Crystals that contain palladium: longitudinal speed of sound, Poisson's ratio and elastic constant C12

Below are PBEsol results for 9 crystals that contain palladium. The calculations were run in SIESTA 5.4.2 and give the longitudinal speed of sound, Poisson's ratio and elastic constant C12 of each crystal.

| crystal | structure | longitudinal speed of sound (km/s) | Poisson's ratio | C12 (GPa) |
|---|---|---|---|---|
| NiPd3 | Cu3Au type | 5.274 | 0.34 | 188.26 |
| ScPd3 | Cu3Au type | 5.209 | 0.32 | 143.20 |
| Li2AlPd | F-43m | 5.106 | 0.30 | 60.04 |
| MnPd3 | Cu3Au type | 5.023 | 0.34 | 159.45 |
| CoPdSeO | R3m | 4.909 | 0.39 | 101.27 |
| YPdSb | half-Heusler | 4.673 | 0.29 | 70.15 |
| BaLiPdH3 | P6_3/mmc | 3.768 | 0.31 | 38.08 |
| Pd3Bi2Te2 | R-3m | 3.494 | 0.34 | 56.07 |
| K2PdF6 | Fm-3m | 3.127 | 0.28 | 13.46 |

Of all crystals listed, NiPd3 has the highest elastic constant C12 (188.26 GPa). K2PdF6 has the lowest elastic constant C12 (13.46 GPa). In this table, elastic constant C12 and longitudinal speed of sound mostly rise together. A few crystals may depart from this. Compare CoPdSeO with Li2AlPd. The elastic constant C12 is 101.27 GPa for CoPdSeO and 60.04 GPa for Li2AlPd. The longitudinal speed of sound, however, is 4.909 km/s for CoPdSeO and 5.106 km/s for Li2AlPd, so that of CoPdSeO is lower.